Calculated Poisson's ratio, longitudinal speed of sound and volume per atom for crystals that contain strontium

The table below lists the Poisson's ratio, longitudinal speed of sound and volume per atom of 15 crystals that contain strontium, calculated with PBEsol in VASP 6.6.1.

| crystal | structure | Poisson's ratio | longitudinal speed of sound (km/s) | volume per atom (Å³) |
|---|---|---|---|---|
| Ba2SrAl3Ge3H3 | R3 | 0.1880 | 4.79 | 20.043 |
| BaSrLi2P2 | Imm2 | 0.1986 | 5.01 | 23.172 |
| Sr3SnTe4 | Pm-3m | 0.2642 | 3.52 | 35.147 |
| SrCd2P2 | P-3m1 | 0.2440 | 4.55 | 23.179 |
| Sr3Ga3SiGe2H3 | R3 | 0.1805 | 4.78 | 18.422 |
| SrGa3Pt | I4mm | 0.3182 | 3.85 | 20.143 |
| SrSnTe2 | P4/mmm | 0.2786 | 3.48 | 33.917 |
| SrSi2 | P4_332 | 0.2842 | 5.50 | 22.806 |
| SrCd3O4 | Pm-3m | 0.3057 | 5.26 | 13.968 |
| BaSrTi2O6 | P4/mmm | 0.2388 | 7.69 | 12.240 |
| Sr2GaSbO6 | Fm-3m | 0.2518 | 6.84 | 12.248 |
| SrWO4 | I4_1/a | 0.3055 | 4.22 | 14.488 |
| SrCd2As2 | P-3m1 | 0.2618 | 3.90 | 25.068 |
| SrRh2 | cubic Laves | 0.3394 | 4.59 | 18.483 |
| Sr5CaBi2N2 | I4/mmm | 0.1744 | 4.27 | 26.949 |

The volume per atom ranges from 12.240 Å³ for BaSrTi2O6 up to 35.147 Å³ for Sr3SnTe4. The table suggests that the volume per atom generally runs against the longitudinal speed of sound: crystals whose longitudinal speed of sound is higher mostly have a volume per atom that is smaller.

BaSrLi2P2 is one case that doesn't fit. Its longitudinal speed of sound of 5.01 km/s is higher than the 4.22 km/s of SrWO4. Its volume per atom of 23.172 Å³ is larger than the 14.488 Å³ of SrWO4. The crystals SrWO4 and Sr5CaBi2N2 have nearly the same longitudinal speed of sound, 4.22 km/s and 4.27 km/s, yet their volume per atom differs clearly, at 14.488 Å³ for SrWO4 and 26.949 Å³ for Sr5CaBi2N2.